The mean nearest-neighbour distance and density listed here for 16 crystals of space group Pm-3n are calculated values (MACE-MPA-0, MACE). Mean atomic masses come from the chemical formulas, not from the calculations.

| crystal | mean nearest-neighbour distance (Å) | density (g/cm³) | mean atomic mass (u) |
|---|---|---|---|
| Nb3Pb | 2.7640 | 10.4 | 121.48 |
| Ti3Sn | 2.6914 | 6.1 | 65.58 |
| Nb3Al | 2.6801 | 7.2 | 76.43 |
| Ti | 2.6609 | 4.6 | 47.87 |
| Nb3Ge | 2.6509 | 8.5 | 87.84 |
| Ta3Ir | 2.6466 | 18.0 | 183.77 |
| Ta3Ge | 2.6293 | 15.3 | 153.87 |
| GaW3 | 2.5721 | 16.5 | 155.31 |
| VGa3 | 2.5702 | 6.9 | 65.03 |
| Ti3Ir | 2.5595 | 9.1 | 83.96 |
| Mo3Ge | 2.5571 | 9.8 | 90.12 |
| V3Sn | 2.5550 | 7.4 | 67.88 |
| IrMo3 | 2.5517 | 13.1 | 120.02 |
| V3Au | 2.5168 | 9.9 | 87.45 |
| CaPt3O4 | 2.1247 | 11.5 | 86.16 |
| MgO | 1.9909 | 2.2 | 20.15 |

A plot of mean nearest-neighbour distance against mean atomic mass for these crystals would show scatter rather than a trend.